The table below lists the formation energy and density of states near the Fermi level of 8 crystals that contain tellurium, calculated with PBEsol in VASP.

```
crystal     structure  formation energy (eV/atom)  DOS within 0.2 eV of the Fermi level (states/eV per atom)
La2NiSiTe6     P4/mmm                       -0.54                                                      0.550
ZrSnTe3           R3m                       -0.39                                                      0.247
Ga2Pb2Te5          Cm                       -0.18                                                      0.176
Co3Sn2TeSe        R3m                       -0.15                                                      0.651
Ag2SnTe3         Imm2                       -0.08                                                      0.153
HgTe           P6_422                       -0.08                                                      0.046
Cu4TeSe5         I4/m                       -0.02                                                      0.489
MnZnTe2         P-6m2                        0.01                                                      0.359
```

The density of states near the Fermi level ranges from 0.046 states/eV per atom for HgTe to 0.651 states/eV per atom for Co3Sn2TeSe. Knowing the density of states near the Fermi level of one of these crystals doesn't tell you much about its formation energy.